# Substitution energy, maximum atomic spin moment and gap between filled and empty levels of point defects in crystals that contain lithium

The table lists substitution energy, maximum atomic spin moment and gap between filled and empty levels for 11 point defects in crystals that contain lithium, all calculated with r2SCAN in the unnamed code.

\begin{tabular}{lrrrrr}
\hline
crystal & crystal structure & defect & substitution energy (eV) & max. spin moment of an atom (μB) & gap between filled and empty levels (eV) \\
\hline
LiH & rock salt & Co-doped, cell of 54 atoms & 1.020 & 1.54 & 1.749 \\
LiTaO3 & R3c & P-doped, cell of 40 atoms & 7.835 & 0.43 & 1.196 \\
Li2MnO3 & C2/m & P-doped, cell of 36 atoms & 6.925 & 2.52 & 0.852 \\
LiCl & rock salt & Zn-doped, cell of 54 atoms & 4.109 & 0.41 & 0.811 \\
LiNbO3 & R3c & Lu-doped, cell of 40 atoms & 3.668 & 0.74 & 0.639 \\
Li4HN & I4\_1/a & C-doped, cell of 24 atoms & 3.758 & 0.47 & 0.484 \\
Ca3LiMgB3N6 & R-3m & C-doped, cell of 28 atoms & 4.128 & 0.20 & 0.480 \\
Li2PNO2 & Cmc2\_1 & Ge-doped, cell of 36 atoms & 4.679 & 0.47 & 0.459 \\
Li2O & Pnma & Cd-doped, cell of 48 atoms & 4.963 & 0.17 & 0.435 \\
LiRuBi2O6 & P2\_1/c & Sn-doped, cell of 40 atoms & -0.832 & 1.65 & 0.263 \\
LiF & rock salt & O-doped, cell of 54 atoms & 5.015 & 0.77 & 0.000 \\
\hline
\end{tabular}

Plotted against the maximum atomic spin moment, the substitution energy would show no clear pattern for these entries. Of all entries, P-doped LiTaO3 shows the highest substitution energy (7.835 eV) and Sn-doped LiRuBi2O6 the lowest (-0.832 eV). Neutral defects only, with energies taken relative to the pure elements as the source and sink of atoms.